What follows are the calculated elastic constant C44, mean nearest-neighbour distance and shear modulus of 14 crystals that contain lithium. The method was SevenNet-0, and the program was SevenNet. No calculation was needed for the mean atomic mass. The chemical formula fixes it.

| crystal | C44 (GPa) | mean nearest-neighbour distance (Å) | mean atomic mass (u) | shear modulus (GPa) |
|---|---|---|---|---|
| LiMg2Co3O8 (R3m) | 30.90 | 1.918 | 26 | 36.84 |
| Li2NbOsO6 (R3) | 82.76 | 1.979 | 39 | 64.72 |
| Li2Pt4BiAsO8 (P4mm) | 30.88 | 1.993 | 75 | 23.37 |
| LiTaNbAgO6 (R3) | 29.22 | 1.997 | 48 | 38.39 |
| LiNbO3 (R-3c) | 77.15 | 2.006 | 30 | 72.73 |
| LiBiO3 (R-3) | 5.78 | 2.129 | 53 | 15.24 |
| LiGaS2 (R3m) | 11.13 | 2.274 | 35 | 14.15 |
| Li2Fe2AsP (P4mm) | 19.67 | 2.392 | 39 | 27.93 |
| Li2TaNbSe6 (R3) | 0.71 | 2.518 | 76 | 6.42 |
| Li2Zn3Te4 (P-43m) | 16.42 | 2.711 | 80 | 13.23 |
| NaLiZn3Te4 (P-43m) | 13.97 | 2.727 | 82 | 12.79 |
| Li2InCd (Heusler) | 18.32 | 2.896 | 60 | 9.15 |
| LiBi (P4/mmm) | 8.00 | 3.181 | 108 | 8.79 |
| BaLiBi (P-62m) | 13.22 | 3.340 | 118 | 4.88 |

The shear modulus and the elastic constant C44 mostly move together. A higher shear modulus usually comes with a higher elastic constant C44. The tendency does not hold for LiBiO3 and Li2InCd. Of the two, LiBiO3 has the higher shear modulus, at 15.24 GPa compared with 9.15 GPa. But its elastic constant C44 of 5.78 GPa is lower than the 18.32 GPa of Li2InCd. The mean elastic constant C44 comes to 47.46 GPa for the 4 crystals that contain niobium. It comes to 16.83 GPa for all the others.